**Computed volume per atom, lattice parameter c, lattice parameter b and maximum zone-centre phonon frequency without LO shift of crystals of space group P2/m that contain sulfur**

The volume per atom, lattice parameter c, lattice parameter b and maximum zone-centre phonon frequency without LO shift shown here for 9 crystals of space group P2/m that contain sulfur were obtained by calculation, with rev-vdW-DF2 as the method and CP2K as the program.

```
crystal    volume per atom (Å³)  c (Å)  b (Å)  max. phonon at Γ, no LO shift (cm⁻¹)
HfTiS4                     20.1  6.084   3.52                                 342.2
TiPtSe2S2                  20.8  5.968   3.56                                 317.7
GeSnSe2S2                  23.7  6.422   3.71                                 307.0
HfSeS                      23.6  6.362   3.68                                 308.0
HfSnSe2S2                  24.6  6.540   3.76                                 292.4
HfNbS4                     20.4  6.050   3.47                                 350.2
WSnS4                      21.4  6.668   3.48                                 357.2
PtSnS4                     20.9  6.329   3.67                                 328.5
PtMoS4                     18.6  6.222   3.41                                 349.5
```

There is an inverse tendency here: a higher maximum zone-centre phonon frequency without LO shift usually comes with a smaller lattice parameter b. The tendency does not always hold. For WSnS4 the maximum zone-centre phonon frequency without LO shift is 357.2 cm⁻¹, for PtMoS4 it is 349.5 cm⁻¹. The lattice parameter b of WSnS4 is 3.48 Å, which is larger than the 3.41 Å of PtMoS4.

These results say nothing about whether every crystal here can be made, and some of them exist only on paper.